Below are 9 films with (001) faces with their ionisation energy, mean nearest-neighbour distance and electron affinity. All values were calculated with PBEsol using CP2K 2026.2.

| crystal | crystal structure | film | ionisation energy (eV) | mean nearest-neighbour distance (Å) | electron affinity (eV) |
|---|---|---|---|---|---|
| GeO2(001) | rutile | 5.8 Å | 8.3 | 1.82 | 6.372 |
| MgF2(001) | rutile | 7.6 Å | 7.7 | 1.94 | 1.841 |
| ZrGeO4(001) | I4_1/a | 7.9 Å | 7.6 | 1.85 | 3.883 |
| SnO2(001) | – | 8 Å, O at the surface | 7.3 | 2.04 | 6.686 |
| HfO2(001) | P2_1/c | 5.2 Å | 7.3 | 1.96 | 3.040 |
| LaNbO4(001) | I4_1/a | 8.8 Å | 6.9 | 1.96 | 2.993 |
| NaF(001) | rock salt | 7.0 Å | 6.7 | 2.33 | 1.012 |
| RuTe2(001) | Pa-3 | 12.8 Å | 5.0 | 2.61 | 4.735 |
| Cu4Au2S3(001) | – | 8 Å, Au at the surface | 4.8 | 2.26 | 4.080 |

The tendency is clear but not strict: a higher ionisation energy usually means a smaller mean nearest-neighbour distance. An exception: SnO2(001), with ionisation energy 7.3 eV, has a mean nearest-neighbour distance of 2.04 Å, while LaNbO4(001), with ionisation energy 6.9 eV, has 1.96 Å. So SnO2(001) has the higher ionisation energy, but its mean nearest-neighbour distance is larger. The largest mean nearest-neighbour distance in the table belongs to RuTe2(001) (2.61 Å), the smallest to GeO2(001) (1.82 Å).